The table below lists the maximum gap near the Fermi level, distance to the site's neighbours, substitution energy and change in volume per atom of 12 bismuth-doped crystals, all calculated with PBE in VASP.

```
crystal     crystal structure                                                                 defect  max. gap near the Fermi level (eV)  mean distance to neighbours (Å)  substitution energy (eV)  change in volume (%)
Si4Ge                    Imma                                             Bi-doped, cell of 30 atoms                                 0.3                            2.669                      1.60                 1.989
HfSn3S8                  R-3m                                             Bi-doped, cell of 24 atoms                                 0.4                            2.747                      0.95                 2.200
HfTiNi2Sn2             Pmn2_1                                             Bi-doped, cell of 24 atoms                                 0.4                            2.905                      0.89                 0.814
TiSiC2                   P3m1                                             Bi-doped, cell of 48 atoms                                 0.8                            2.294                      3.63                 2.675
ZnSiN2                   P3m1   Bi-doped, +1.2% biaxial strain in the (0001) plane, cell of 36 atoms                                 1.1                            2.159                      4.13                 0.989
MgTe                   Cmc2_1  Bi-doped, +1.5% biaxial strain in the (10-10) plane, cell of 32 atoms                                 1.4                            2.910                      2.60                -0.230
Mg3Zn5O8                 Imm2                                             Bi-doped, cell of 32 atoms                                 1.6                            2.264                      5.23                 4.019
ZrSi5N8                   I-4                                             Bi-doped, cell of 28 atoms                                 1.7                            2.232                      5.30                 4.440
Li2TaNbO6                Amm2                                             Bi-doped, cell of 40 atoms                                 1.8                            2.088                      8.29                 1.819
NaYS2                    R-3m                                             Bi-doped, cell of 28 atoms                                 2.5                            2.826                      4.47                 0.950
ZrHfO4                  P-4m2                                             Bi-doped, cell of 24 atoms                                 3.3                            2.219                      8.05                 3.113
HfSiO4               I4_1/amd                                             Bi-doped, cell of 36 atoms                                 3.5                            2.312                      8.82                 2.560
```

The distance to the site's neighbours is largest for Bi-doped MgTe, at 2.910 Å, and smallest for Bi-doped Li2TaNbO6, at 2.088 Å. As a rule, though not without exceptions, a higher substitution energy goes together with a smaller distance to the site's neighbours in this table. A case that runs against it is Bi-doped HfSiO4, whose substitution energy of 8.82 eV exceeds the 4.13 eV of Bi-doped ZnSiN2, while its distance to the site's neighbours of 2.312 Å is larger than the value for Bi-doped ZnSiN2, 2.159 Å. For the 4 crystals that contain oxygen, the distance to the site's neighbours averages 2.221 Å, whereas the remaining crystals have a mean of 2.593 Å.

We treat the defects as neutral and take their energies for atoms exchanged with the pure elements.